The table lists the mean nearest-neighbour distance and surface energy of 8 films with (010) faces, calculated with MACE-MPA-0 in MACE 0.3.16.

```
crystal         crystal structure    film  mean nearest-neighbour distance (Å)  surface energy (J/m²)
Ge2Sb2Te5(010)                 Cm   9.2 Å                                2.820                    0.1
AlIn2As2P(010)                 Cm   8.4 Å                                2.465                    0.5
TiO2(010)                    Pbcn   5.5 Å                                1.848                    0.7
MgZn2O3(010)                 Imm2   9.7 Å                                1.952                    0.9
Ga3AlN4(010)                   Cm   4.7 Å                                1.867                    1.8
NiCu2Pt(010)                 C2/m   6.6 Å                                2.507                    1.8
Ni2SiGe(010)               Pmc2_1  17.2 Å                                2.308                    1.9
Al2Ru(010)                   Fddd   6.0 Å                                2.573                    2.0
```

The surface energy does not follow the mean nearest-neighbour distance in any clear way here. The mean nearest-neighbour distance is largest for Ge2Sb2Te5(010), at 2.820 Å, and smallest for TiO2(010), at 1.848 Å. Similar mean nearest-neighbour distances do not guarantee similar surface energies: TiO2(010) has 1.848 Å and 0.7 J/m², Ga3AlN4(010) has 1.867 Å and 1.8 J/m².